A table of crystals that contain indium with formation energy, Young's modulus and Debye temperature

The table below has 8 crystals that contain indium in it. The columns are formation energy, Young's modulus and Debye temperature. None of it is measured. It all comes from PET-OMAD-S runs in UPET 0.3.1.

\begin{tabular}{lrrr}
\hline
crystal & formation energy (eV/atom) & Young's modulus (GPa) & elastic Debye temperature (K) \\
\hline
AlGaIn3Sb5 (Cm) & -0.0865 & 58.50 & 213.8 \\
AlIn5Sb4P2 (P3m1) & -0.0865 & 53.78 & 211.1 \\
AlIn3Sb3As (Amm2) & -0.0934 & 56.00 & 211.9 \\
In8AsP7 (Cm) & -0.1046 & 67.19 & 259.3 \\
AlGa2In2SbAs4 (Cm) & -0.2360 & 73.54 & 262.5 \\
Al3Ga6InSb2P12 (C2) & -0.2397 & 72.04 & 315.7 \\
Ga3InAs4 (P-4m2) & -0.2699 & 81.14 & 279.1 \\
YScIn2N4 (C2/m) & -0.8961 & 230.86 & 515.4 \\
\hline
\end{tabular}

The formation energy and the Debye temperature mostly pull in opposite directions. The crystals with the higher formation energy tend to have the lower Debye temperature. But look at AlGaIn3Sb5 and AlIn3Sb3As. AlGaIn3Sb5 has the higher formation energy, -0.0865 eV/atom against -0.0934 eV/atom. Yet its Debye temperature is higher: 213.8 K against 211.9 K. For the Debye temperature, the two ends are YScIn2N4 at 515.4 K and AlIn5Sb4P2 at 211.1 K. Keep this in mind: some of these crystals exist only on paper. Calculations of this kind do not show which ones can be made.